The following values of elastic constant C33, volume per atom, Young's modulus and transverse speed of sound for 9 crystals of two elements are calculated, not measured. The calculations used r2SCAN as implemented in the unnamed plane-wave code.

| crystal | structure | C33 (GPa) | volume per atom (Å³) | Young's modulus (GPa) | transverse speed of sound (km/s) |
|---|---|---|---|---|---|
| AuSn | NiAs type | 152.6 | 23.001 | 62.7 | 1.413 |
| PtBi | NiAs type | 219.2 | 23.023 | 91.5 | 1.512 |
| CdO | wurtzite | 92.5 | 16.249 | 43.9 | 1.530 |
| PtSb | NiAs type | 247.0 | 20.898 | 93.5 | 1.636 |
| PtSn | NiAs type | 301.3 | 20.289 | 131.3 | 1.946 |
| PdRu | P-3m1 | 390.1 | 14.230 | 223.2 | 2.613 |
| ZnO | wurtzite | 221.1 | 11.809 | 115.2 | 2.709 |
| IrRu | P-3m1 | 680.0 | 13.875 | 434.3 | 3.087 |
| AlP | NiAs type | 226.6 | 15.986 | 143.1 | 4.293 |

The elastic constant C33 and the Young's modulus tend to go up and down together across the table. Compare ZnO and PtSb: the Young's modulus is higher for ZnO (115.2 GPa as opposed to 93.5 GPa), yet the elastic constant C33 of ZnO is lower, at 221.1 GPa against 247.0 GPa.